The minimum direct gaps of 14 crystals of space group I-4m2 were calculated with HSE06. The program was VASP. The results are in the table. The structures used here come from an earlier relaxation with PBE. The mean atomic mass does not come from the calculations. It is found from the formula alone.

| crystal | mean atomic mass (u) | minimum direct gap (eV) |
|---|---|---|
| Al3Ga2As5 | 59.5 | 1.82 |
| Zr2HfSiO8 | 43.1 | 6.00 |
| Al3Sb2P | 59.2 | 1.52 |
| AlIn2SbAs2 | 88.0 | 0.57 |
| Sc2AsPO8 | 27.0 | 5.78 |
| Ga3Sb2P | 80.6 | 0.69 |
| GeSnO4 | 42.6 | 3.21 |
| AlGa2As2N | 55.0 | 0.60 |
| Ga3BiP2 | 80.0 | 0.22 |
| AlGa2As2P | 57.9 | 1.98 |
| YTaO4 | 55.6 | 4.44 |
| In3Sb2P | 103.2 | 0.19 |
| Zn4CdTe5 | 101.2 | 1.80 |
| Zn4CdSe5 | 76.9 | 2.03 |

Of all the crystals, Zr2HfSiO8 has the largest minimum direct gap. It is 6.00 eV. At the other end stands In3Sb2P, with 0.19 eV. Crystals with a higher mean atomic mass mostly have a smaller minimum direct gap. Not every pair follows the trend. Take Zn4CdSe5 and AlGa2As2N, with a mean atomic mass of 76.9 u and 55.0 u. The minimum direct gap values are 2.03 eV and 0.60 eV. So the minimum direct gap of Zn4CdSe5 is larger, against the trend. Likewise, Zn4CdTe5 does not follow the trend when set beside Ga3BiP2. It has a higher mean atomic mass (101.2 u against 80.0 u). Yet its minimum direct gap is larger (1.80 eV against 0.22 eV). The series Al3Sb2P 1.52 eV, Ga3Sb2P 0.69 eV, In3Sb2P 0.19 eV changes one element down a group. The minimum direct gap decreases at each step. A similar mean atomic mass does not mean a similar minimum direct gap. AlGa2As2N and YTaO4 show this. Their mean atomic mass values are 55.0 u and 55.6 u. Their minimum direct gap values are 0.60 eV and 4.44 eV.